**Calculated mean nearest-neighbour distance and work function for a set of films with (110) faces**

The table below lists the mean nearest-neighbour distance and work function of 11 films with (110) faces. All values were calculated with PBE in SIESTA.

| crystal | crystal structure | film | mean nearest-neighbour distance (Å) | work function (eV) |
|---|---|---|---|---|
| LiGaCuPTe(110) | – | 10 Å, Cu at the surface | 2.4966 | 4.90 |
| BeFeNi2(110) | P4/mmm | 7.2 Å | 2.2791 | 4.58 |
| Si2C(110) | Imma | 7.6 Å | 1.8109 | 4.48 |
| Cu(110) | fcc | 7.5 Å | 2.5116 | 4.24 |
| MnNiSb(110) | half-Heusler | 4.2 Å | 2.4310 | 4.20 |
| TiNiCu(110) | I4mm | 6.6 Å | 2.4821 | 4.18 |
| AlFe(110) | CsCl type | 4.0 Å | 2.5661 | 4.17 |
| NbMo(110) | – | 9 Å, Nb at the surface | 2.7337 | 4.05 |
| Al(110) | fcc | 7.1 Å | 2.8046 | 3.76 |
| Li2LuIn(110) | Heusler | 7.2 Å | 2.8647 | 3.32 |
| Mg2HgPbS4(110) | – | 11 Å, Pb at the surface | 2.6391 | 3.03 |

- Crystals with a larger work function generally have a smaller mean nearest-neighbour distance, although the relation is not strict.
- LiGaCuPTe(110) and Si2C(110) do not follow the tendency. The work function is 4.90 eV for LiGaCuPTe(110) and 4.48 eV for Si2C(110), so larger for LiGaCuPTe(110), while the mean nearest-neighbour distance of LiGaCuPTe(110) (2.4966 Å) is larger than that of Si2C(110) (1.8109 Å).
- The mean nearest-neighbour distance ranges from 1.8109 Å for Si2C(110) to 2.8647 Å for Li2LuIn(110).